## Transverse speed of sound and maximum zone-centre phonon frequency without LO shift of crystals that contain indium

For this exercise I calculated the transverse speed of sound and maximum zone-centre phonon frequency without LO shift of 15 crystals that contain indium with MACE-MPA-0, running MACE, and collected the results in the table below. The formula alone fixes the mean atomic mass, so this column does not depend on the calculations.

| crystal | mean atomic mass (u) | transverse speed of sound (km/s) | max. phonon at Γ, no LO shift (cm⁻¹) |
|---|---|---|---|
| Ga3In5Pt4 (P-43m) | 130.30 | 1.34 | 173 |
| Mg2In2HgPb (Pm) | 114.34 | 0.86 | 175 |
| In3Ag2 (P-3m1) | 112.04 | 0.84 | 129 |
| InAs (rock salt) | 94.87 | 2.00 | 94 |
| InAuS2 (R-3m) | 93.98 | 1.63 | 384 |
| In2Ni3Ag (P-6m2) | 85.60 | 2.22 | 227 |
| Al2In3As5 (Imm2) | 77.30 | 2.31 | 334 |
| ScGaInAs3 (I4mm) | 75.71 | 2.36 | 239 |
| Ca2YInSe5 (Cmc2_1) | 75.42 | 1.93 | 267 |
| KSrIn3P4 (P-43m) | 66.12 | 1.47 | 370 |
| In3B2As3P2 (R3m) | 65.28 | 2.17 | 562 |
| Al2InFe3Co6 (Immm) | 57.49 | 3.37 | 336 |
| Sc2AlIn2N5 (C2/m) | 41.66 | 4.24 | 573 |
| Li3InB (Pm-3m) | 29.29 | 2.34 | 646 |
| TiInH2O4 (Pm) | 28.59 | 3.52 | 2963 |

The highest maximum zone-centre phonon frequency without LO shift in the table belongs to TiInH2O4 (2963 cm⁻¹), the lowest to InAs (94 cm⁻¹). I see a tendency for mean atomic mass and maximum zone-centre phonon frequency without LO shift to move in opposite directions, with some exceptions. Not every pair fits. The maximum zone-centre phonon frequency without LO shift of InAuS2 is higher than that of Ca2YInSe5 (384 cm⁻¹ against 267 cm⁻¹), although the mean atomic mass of InAuS2 is higher (93.98 u against 75.42 u).